Computed mean nearest-neighbour distance, band gap and formation energy of selected crystals of 5 elements

Using PBEsol as implemented in VASP, the mean nearest-neighbour distance, band gap and formation energy of 13 crystals of 5 elements were calculated. The results are shown below. The mean atomic mass is included for comparison. It follows from the formula and was not calculated.

```
crystal              mean atomic mass (u)  mean nearest-neighbour distance (Å)  band gap (eV)  formation energy (eV/atom)
CsRb2KZr2F12 (P3m1)                  41.9                               2.2086          6.909                       -3.42
KLaTiNbO6 (F-43m)                    41.5                               2.1285          0.000                       -3.01
BaSr2TiCrO8 (R3m)                    41.6                               1.8947          1.481                       -2.80
NaLiTiMoO6 (R3)                      27.0                               1.8941          2.366                       -2.42
BaNaZrBiO6 (F-43m)                   55.7                               2.2437          1.433                       -2.29
CaYScTe2Se2 (P2/m)                   83.9                               2.7903          0.471                       -1.62
Li4H4SeSO10 (P1)                     15.1                               1.4696          4.292                       -1.57
LaCu2BiSe2O2 (P4mm)                  83.1                               2.3995          0.270                       -1.38
Ta4Nb4SiCN4 (C222)                   85.1                               2.1382          0.000                       -0.70
NiPdIr2Si2Ge2 (Pm)                   93.9                               2.3983          0.000                       -0.50
AlGa2In2BAs6 (Cm)                    71.4                               2.3590          0.274                       -0.14
MnFe3CoNiPt2 (Amm2)                  91.3                               2.5263          0.000                       -0.07
Ga2In2BiSbP2 (P3m1)                  95.2                               2.5657          0.000                        0.01
```

With mean atomic masses of 41.9 u and 41.6 u, CsRb2KZr2F12 and BaSr2TiCrO8 are almost alike in this respect, yet their band gaps of 6.909 eV and 1.481 eV are clearly apart. In general, the band gap tends to be smaller where the mean atomic mass is higher, though not in every case. For CaYScTe2Se2 (mean atomic mass 83.9 u, band gap 0.471 eV) and KLaTiNbO6 (mean atomic mass 41.5 u, band gap 0.000 eV), the tendency fails: the higher mean atomic mass belongs to CaYScTe2Se2, yet its band gap is larger.